## Results for point defects in crystals that contain carbon: change in volume per atom, density of states near the Fermi level and distance to the site's neighbours

This table holds the change in volume per atom, density of states near the Fermi level and distance to the site's neighbours of 6 point defects in crystals that contain carbon. All values were computed in VASP 6.6.1 at the r2SCAN+D3(BJ) level.

| crystal | crystal structure | defect | change in volume (%) | DOS within 0.4 eV of the Fermi level (states/eV per atom) | mean distance to neighbours (Å) |
|---|---|---|---|---|---|
| YCI | C2/m | 12.5% Sc | -1.25 | 0.257 | 2.5020 |
| Ge6SnC | P3m1 | Sb-doped, cell of 32 atoms | 0.59 | 0.102 | 2.3712 |
| Nb2CS2 | R-3m | P-doped, cell of 35 atoms | -0.37 | 0.277 | 2.5097 |
| Si3GeSnC3 | P3m1 | 8.33% N | 0.36 | 0.142 | 2.1026 |
| As2TeC2 | P-3m1 | Se-doped, cell of 35 atoms | -0.88 | 0.234 | 2.3880 |
| Si2GeC | P-4m2 | 25% Ga | 0.78 | 0.105 | 2.1401 |

Of the crystals in the table, Si2GeC with 25% Ga has the largest change in volume per atom, 0.78 %, and YCI with 12.5% Sc the smallest, -1.25 %. The density of states near the Fermi level and the change in volume per atom tend to run against each other. A higher density of states near the Fermi level usually comes with a smaller change in volume per atom. P-doped Nb2CS2 and YCI with 12.5% Sc go the other way. Although the density of states near the Fermi level of P-doped Nb2CS2 is higher (0.277 states/eV per atom versus 0.257 states/eV per atom), its change in volume per atom of -0.37 % is larger than the -1.25 % found for YCI with 12.5% Sc. Split by whether they contain germanium, the crystals give mean changes in volume per atom of 0.58 % (the 3 that do) and -0.83 % (the rest).